## Data set of band gaps for crystals of space group R3m

The band gaps given here for 18 crystals of space group R3m were obtained by calculation, using HSEsol as implemented in VASP. All crystal structures in this set come from an earlier relaxation with PBE. Please keep in mind that the mean atomic mass follows from the formula alone and did not come out of the calculations.

```json
[
  {"crystal": "Hg2TeSe", "mean atomic mass (u)": 152, "band gap (eV)": 0.0},
  {"crystal": "GeTe", "mean atomic mass (u)": 100, "band gap (eV)": 0.8},
  {"crystal": "ZnCd4TeSe4", "mean atomic mass (u)": 96, "band gap (eV)": 0.6},
  {"crystal": "Al2Ga3Sb5", "mean atomic mass (u)": 87, "band gap (eV)": 0.7},
  {"crystal": "GaInAs2", "mean atomic mass (u)": 84, "band gap (eV)": 0.2},
  {"crystal": "Sn4SeS7", "mean atomic mass (u)": 65, "band gap (eV)": 1.7},
  {"crystal": "AlIn4P5", "mean atomic mass (u)": 64, "band gap (eV)": 1.5},
  {"crystal": "Na4PbTeC", "mean atomic mass (u)": 63, "band gap (eV)": 1.6},
  {"crystal": "Al2SbAs", "mean atomic mass (u)": 63, "band gap (eV)": 1.0},
  {"crystal": "Al2SbP", "mean atomic mass (u)": 52, "band gap (eV)": 1.0},
  {"crystal": "Al4SbAs2P", "mean atomic mass (u)": 51, "band gap (eV)": 1.1},
  {"crystal": "Al5As4P", "mean atomic mass (u)": 47, "band gap (eV)": 2.0},
  {"crystal": "AlGaPN", "mean atomic mass (u)": 35, "band gap (eV)": 0.0},
  {"crystal": "Al4AsP3", "mean atomic mass (u)": 34, "band gap (eV)": 1.9},
  {"crystal": "MgGeN2", "mean atomic mass (u)": 31, "band gap (eV)": 1.2},
  {"crystal": "TiSiC2", "mean atomic mass (u)": 25, "band gap (eV)": 2.0},
  {"crystal": "Al2CS", "mean atomic mass (u)": 25, "band gap (eV)": 1.7},
  {"crystal": "MgSiN2", "mean atomic mass (u)": 20, "band gap (eV)": 2.6}
]
```

The mean band gap is 0.3 eV for the 3 crystals that contain gallium and 1.4 eV for all the others. Looking at the mean atomic mass and the band gap side by side, one tends to fall as the other rises. Sn4SeS7 and AlGaPN go against this tendency. The mean atomic mass of Sn4SeS7 (65 u) is higher than that of AlGaPN (35 u), yet its band gap (1.7 eV) is larger than the band gap of AlGaPN (0.0 eV).